Elk 10.4.9 was used with WC to calculate the densities of states near the Fermi level of the 16 crystals of four elements tabulated below. Before these calculations, all geometries had been optimised using PBEsol. The column giving mean atomic mass is obtained from each formula and is not an outcome of the calculations.

| crystal | DOS within 0.2 eV of the Fermi level (states/eV per atom) | mean atomic mass (u) |
|---|---|---|
| PtIr3Ru2Si3 (Amm2) | 0.767 | 117.57 |
| CoPt3Si2Ge2 (P4mm) | 0.217 | 105.70 |
| BaRu2Sb2S (P4/mmm) | 0.894 | 102.51 |
| NiPd3Pt2Si3 (Pm) | 0.212 | 94.71 |
| TaAlCoRu (P4mm) | 0.570 | 91.98 |
| HfVSiGe (Pmm2) | 0.689 | 82.54 |
| Zn4CoCu2Au (Pmmm) | 0.441 | 80.56 |
| Ni2Pd3PtSi3 (Amm2) | 0.213 | 79.55 |
| HfMoCO (P3m1) | 0.374 | 75.61 |
| HfTi2WSi4 (Pm) | 0.559 | 71.30 |
| NbAlCoRh (P4mm) | 0.653 | 70.43 |
| HfNb2CN2 (P-3m1) | 0.379 | 67.39 |
| HfTiNbN3 (Imm2) | 0.356 | 60.21 |
| TiAlCoRh (P4mm) | 0.631 | 59.17 |
| MgSc2V2Cd (Cmmm) | 0.702 | 54.75 |
| NbVCN (R3m) | 0.422 | 42.47 |

The highest density of states near the Fermi level in the table belongs to BaRu2Sb2S (0.894 states/eV per atom), and the lowest to NiPd3Pt2Si3 (0.212 states/eV per atom). Sorting by mean atomic mass does not bring the values of density of states near the Fermi level into any recognisable order. HfTiNbN3 and TiAlCoRh have nearly the same mean atomic mass (60.21 u and 59.17 u) but clearly different values of density of states near the Fermi level (0.356 states/eV per atom and 0.631 states/eV per atom).